## Computed net spin moment per atom, degree of spin polarisation near the Fermi level, density of states near the Fermi level and volume per atom for crystals that contain iron

The net spin moment per atom, degree of spin polarisation near the Fermi level, density of states near the Fermi level and volume per atom reported here for 10 crystals that contain iron are calculated values. They were obtained with SIESTA 5.4.2, using WC.

```
crystal              net moment per atom (μB)  degree of spin polarisation (%)  DOS within 0.2 eV of the Fermi level (states/eV per atom)  volume per atom (Å³)
Fe2Ni (cubic Laves)                      1.62                               27                                                        0.8                  11.2
GaFe3 (Cu3Au type)                       1.75                               37                                                        0.4                  11.8
MnFePd2 (I-4m2)                          0.14                               49                                                        0.7                  13.6
FeCo3 (Pmmm)                             1.81                               61                                                        1.0                  10.7
MnFeCoNi (Pmmm)                          1.13                               36                                                        1.4                  10.5
FeNi3 (Pmmm)                             1.13                               69                                                        1.0                  10.7
KFe2BiAs (I4mm)                          0.80                               12                                                        0.5                  21.3
Fe2Ni (I4/mmm)                           1.87                               34                                                        0.8                  11.0
FeCoB2 (Pmc2_1)                          0.26                               65                                                        0.6                   7.7
LaFe3Sn2 (P6/mmm)                        1.04                               19                                                        0.9                  18.8
```

In general, a larger volume per atom is accompanied by a lower degree of spin polarisation near the Fermi level. Counter to this tendency, the degree of spin polarisation near the Fermi level of MnFePd2 (49 %) is higher than that of Fe2Ni (I4/mmm) (34 %), even though the volume per atom of MnFePd2 is larger (13.6 Å³ vs 11.0 Å³). Comparable values of the volume per atom are obtained for MnFeCoNi and FeNi3 (10.5 Å³ and 10.7 Å³). Their degrees of spin polarisation near the Fermi level, however, are clearly different: 36 % for MnFeCoNi and 69 % for FeNi3. The volume per atom is largest for KFe2BiAs (21.3 Å³) and smallest for FeCoB2 (7.7 Å³). When the crystals are divided according to whether they contain cobalt, the mean volume per atom is 9.6 Å³ for the 3 that do and 14.1 Å³ for those that do not.